## Crystals that contain chromium: volume per atom and density of states near the Fermi level

This table gives the volume per atom and density of states near the Fermi level of 6 crystals that contain chromium as calculated with PBE in VASP.

```
crystal	volume per atom (Å³)	DOS within 0.2 eV of the Fermi level (states/eV per atom)
CrMoB2 (I4_1md)	9.4	0.49
CrB (I4_1/amd)	8.3	0.55
Cr3Ge (Pm-3n)	12.0	0.78
NbCrN2 (Pmm2)	9.7	0.48
CrP (WC type)	12.3	0.57
CrCoB8 (C2/m)	7.4	0.34
```

The volume per atom and the density of states near the Fermi level move mostly in the same direction: a larger volume per atom usually goes with a higher density of states near the Fermi level. The tendency does not hold for NbCrN2 compared with CrB. With 9.7 Å³ its volume per atom is larger than the 8.3 Å³ of CrB, while its density of states near the Fermi level of 0.48 states/eV per atom is lower than 0.55 states/eV per atom. A mean density of states near the Fermi level of 0.46 states/eV per atom is found for the 3 crystals that contain boron, compared with 0.61 states/eV per atom for all others.